7 crystals that contain boron, each with its bulk modulus and product of resistivity and mean free path. The numbers come from my PBEsol calculations in the unnamed plane-wave code.

```
crystal  structure  bulk modulus (GPa)  resistivity × mean free path (×10⁻¹⁶ Ω m²)
Rh2B          Pnnm               263.5                                       9.800
HfNbB2        R-3m               212.0                                       9.550
Mo2BAs       P-6m2               240.4                                      14.515
YAg2B2C     I4/mmm               149.3                                      14.570
Li2YB2C     I4/mmm                82.1                                      16.308
WMoSiB        P3m1               256.0                                       9.131
InBSbN         R3m                95.9                                      49.739
```

A larger product of resistivity and mean free path tends to go with a lower bulk modulus, though not in every case. Compare Rh2B and HfNbB2. The product of resistivity and mean free path of Rh2B is larger (9.800 ×10⁻¹⁶ Ω m² against 9.550 ×10⁻¹⁶ Ω m²), but its bulk modulus, 263.5 GPa, is higher than that of HfNbB2, 212.0 GPa.

Rh2B has the highest bulk modulus in the table, 263.5 GPa. Li2YB2C has the lowest, 82.1 GPa. The product of resistivity and mean free path hardly differs between Mo2BAs (14.515 ×10⁻¹⁶ Ω m²) and YAg2B2C (14.570 ×10⁻¹⁶ Ω m²). The bulk modulus does: 240.4 GPa against 149.3 GPa.